## Table of minimum direct gap and lattice parameter a for crystals of space group Fd-3m that contain oxygen

The table below covers 8 crystals of space group Fd-3m that contain oxygen. Its columns give the minimum direct gap and lattice parameter a. None of these values was measured. They come from r2SCAN+D3(BJ) calculations in the unnamed plane-wave code.

```
crystal   minimum direct gap (eV)    a (Å)
AgPO3                       1.560   9.1507
VAgO3                       1.290   9.8295
Sc2Zr2O7                    2.325  10.1720
Lu2Zr2O7                    2.870  10.3695
AgNbO3                      1.923  10.3815
TaAgO3                      1.954  10.3861
Y2Zr2O7                     3.405  10.4648
La2Hf2O7                    4.864  10.7483
```

- La2Hf2O7 has the largest minimum direct gap in the table, at 4.864 eV. VAgO3 has the smallest minimum direct gap, at 1.290 eV.
- Compare the lattice parameter a with the minimum direct gap. On the whole, a larger lattice parameter a comes with a larger minimum direct gap.
- AgNbO3 and Sc2Zr2O7 break the pattern. AgNbO3 has the larger lattice parameter a, at 10.3815 Å against 10.1720 Å. Its minimum direct gap, 1.923 eV, is smaller than the 2.325 eV of Sc2Zr2O7.